Listed here are 17 crystals of space group Cmmm with their volume per atom and density, as calculated with PBE in VASP 6.6.1. Unlike the other columns, the mean atomic mass comes from the formula and not from any calculation.

```json
[
  {"crystal": "Rb3Ir2", "volume per atom (Å³)": 45.9, "density (g/cm³)": 4.6, "mean atomic mass (u)": 128},
  {"crystal": "I", "volume per atom (Å³)": 47.8, "density (g/cm³)": 4.4, "mean atomic mass (u)": 127},
  {"crystal": "GeSn5", "volume per atom (Å³)": 26.6, "density (g/cm³)": 6.9, "mean atomic mass (u)": 111},
  {"crystal": "ScSbTe3", "volume per atom (Å³)": 40.4, "density (g/cm³)": 4.5, "mean atomic mass (u)": 110},
  {"crystal": "Zr2Ge", "volume per atom (Å³)": 23.9, "density (g/cm³)": 5.9, "mean atomic mass (u)": 85},
  {"crystal": "ZrTi", "volume per atom (Å³)": 20.3, "density (g/cm³)": 5.7, "mean atomic mass (u)": 70},
  {"crystal": "Hf3SiO8", "volume per atom (Å³)": 11.4, "density (g/cm³)": 8.4, "mean atomic mass (u)": 58},
  {"crystal": "Si3Sn", "volume per atom (Å³)": 18.4, "density (g/cm³)": 4.6, "mean atomic mass (u)": 51},
  {"crystal": "AlIn2N3", "volume per atom (Å³)": 23.4, "density (g/cm³)": 3.5, "mean atomic mass (u)": 50},
  {"crystal": "Na2Ru", "volume per atom (Å³)": 20.9, "density (g/cm³)": 3.9, "mean atomic mass (u)": 49},
  {"crystal": "ZrNb2N4", "volume per atom (Å³)": 12.0, "density (g/cm³)": 6.6, "mean atomic mass (u)": 48},
  {"crystal": "Si5Te", "volume per atom (Å³)": 21.7, "density (g/cm³)": 3.4, "mean atomic mass (u)": 45},
  {"crystal": "Sc3H2", "volume per atom (Å³)": 14.6, "density (g/cm³)": 3.1, "mean atomic mass (u)": 27},
  {"crystal": "MoH3", "volume per atom (Å³)": 11.2, "density (g/cm³)": 3.7, "mean atomic mass (u)": 25},
  {"crystal": "Li3ZrN2", "volume per atom (Å³)": 9.3, "density (g/cm³)": 4.2, "mean atomic mass (u)": 23},
  {"crystal": "Al3B2P", "volume per atom (Å³)": 20.4, "density (g/cm³)": 1.8, "mean atomic mass (u)": 22},
  {"crystal": "MnH4", "volume per atom (Å³)": 8.8, "density (g/cm³)": 2.2, "mean atomic mass (u)": 12}
]
```

On the whole, the volume per atom is larger where the mean atomic mass is higher. The tendency does not hold for Hf3SiO8 and Si5Te: with 58 u the mean atomic mass of Hf3SiO8 is higher than the 45 u of Si5Te, while the volume per atom of Hf3SiO8, 11.4 Å³, is smaller than that of Si5Te, 21.7 Å³. The largest volume per atom in the table belongs to I (47.8 Å³), the smallest to MnH4 (8.8 Å³).